**Mean nearest-neighbour distance and density for a set of crystals of space group Cmm2**

The table lists the mean nearest-neighbour distance and density of 18 crystals of space group Cmm2, calculated with PBEsol in the unnamed code. The mean atomic mass is not a calculated result. It follows from the formula. It should be kept in mind that these calculations do not decide whether all of the crystals can be made, and that some exist only on paper.

| crystal | mean nearest-neighbour distance (Å) | mean atomic mass (u) | density (g/cm³) |
|---|---|---|---|
| YScAg2S4 | 2.562 | 59.73 | 5.0 |
| NaYCu5Ir5 | 2.527 | 115.89 | 12.5 |
| SiSnPb2O8 | 1.933 | 57.43 | 8.0 |
| HfTi2NbO8 | 1.977 | 41.26 | 6.1 |
| MgCd3Se2S2 | 2.515 | 72.95 | 4.7 |
| WSiGe2O8 | 1.852 | 40.43 | 6.9 |
| Ta2NbWMo2 | 2.745 | 138.42 | 14.0 |
| ZrHfTi2O8 | 1.969 | 41.12 | 6.0 |
| SiGePb2O8 | 1.892 | 53.59 | 8.0 |
| Mg2TaSb3O12 | 1.993 | 43.71 | 6.4 |
| Zn2Hg3Pb3Se8 | 2.590 | 124.12 | 6.8 |
| TaV2WO8 | 1.937 | 49.56 | 7.8 |
| AlGa3As2N2 | 2.100 | 51.75 | 5.3 |
| TaNb2WO8 | 2.001 | 56.55 | 8.2 |
| TaNbW2 | 2.728 | 160.38 | 16.1 |
| Zn3CrAs2Cl2 | 2.427 | 58.61 | 5.0 |
| Si5Sn2Pb | 2.481 | 73.13 | 4.8 |
| TiVSiGe | 2.497 | 49.88 | 5.9 |

The mean atomic mass and the mean nearest-neighbour distance tend to rise together. Compare SiSnPb2O8 with Mg2TaSb3O12: the mean atomic mass is 57.43 u and 43.71 u, so SiSnPb2O8 has the higher mean atomic mass. The mean nearest-neighbour distance of SiSnPb2O8 (1.933 Å) is nevertheless smaller than that of Mg2TaSb3O12 (1.993 Å). SiGePb2O8 and HfTi2NbO8 deviate too: the higher mean atomic mass belongs to SiGePb2O8 (53.59 u, against 41.26 u for HfTi2NbO8), but so does the smaller mean nearest-neighbour distance (1.892 Å, against 1.977 Å). The mean atomic mass is almost equal for TaV2WO8 and TiVSiGe, at 49.56 u and 49.88 u. Their mean nearest-neighbour distance differs clearly: 1.937 Å against 2.497 Å. The largest mean nearest-neighbour distance belongs to Ta2NbWMo2 (2.745 Å), the smallest mean nearest-neighbour distance to WSiGe2O8 (1.852 Å).